### Crystals of space group Immm and their calculated formation energy, mean nearest-neighbour distance and density

For 17 crystals of space group Immm, I calculated the formation energy, mean nearest-neighbour distance and density with PET-OMat-S, using UPET. The values are collected below. The mean atomic mass follows from the formula alone and was not calculated.

| crystal | formation energy (eV/atom) | mean nearest-neighbour distance (Å) | mean atomic mass (u) | density (g/cm³) |
|---|---|---|---|---|
| CrGa4 | 0.14 | 2.49 | 66.2 | 6.030 |
| Ga4InN5 | 0.06 | 2.12 | 46.4 | 7.343 |
| Co2Ir | 0.04 | 2.54 | 103.4 | 14.381 |
| In3Ni | -0.03 | 2.74 | 100.8 | 7.671 |
| CdAg2 | -0.06 | 2.97 | 109.4 | 9.632 |
| Cu5Br2Cl3 | -0.28 | 2.56 | 58.4 | 5.462 |
| Ru2MoSi6 | -0.32 | 2.51 | 51.8 | 6.395 |
| Ni4PtSi10 | -0.36 | 2.36 | 47.4 | 5.643 |
| Co2MoB4 | -0.40 | 1.94 | 36.7 | 7.406 |
| TiNbSi2 | -0.45 | 2.59 | 49.2 | 5.318 |
| ZrTi2C3 | -0.82 | 2.20 | 37.2 | 5.506 |
| ZrNbB4 | -0.86 | 2.04 | 37.9 | 6.426 |
| Zr2HfTi2N5 | -1.77 | 2.20 | 52.7 | 7.859 |
| Hf2Ti3N5 | -1.78 | 2.16 | 57.1 | 8.994 |
| Zr2HfN3 | -1.82 | 2.27 | 67.2 | 9.311 |
| YSc2N3 | -1.86 | 2.28 | 36.8 | 4.840 |
| ScZr2N3 | -1.90 | 2.27 | 44.9 | 6.259 |

- Crystals with a larger mean nearest-neighbour distance tend to have a higher mean atomic mass as well, although the trend is not strict.
- One departure from the trend: TiNbSi2 has a larger mean nearest-neighbour distance than Zr2HfN3 (2.59 Å versus 2.27 Å), while its mean atomic mass is lower (49.2 u versus 67.2 u).
- The same departure from the tendency appears for YSc2N3 and Hf2Ti3N5. Although YSc2N3 has the larger mean nearest-neighbour distance of the two (2.28 Å versus 2.16 Å), its mean atomic mass is lower: 36.8 u against 57.1 u.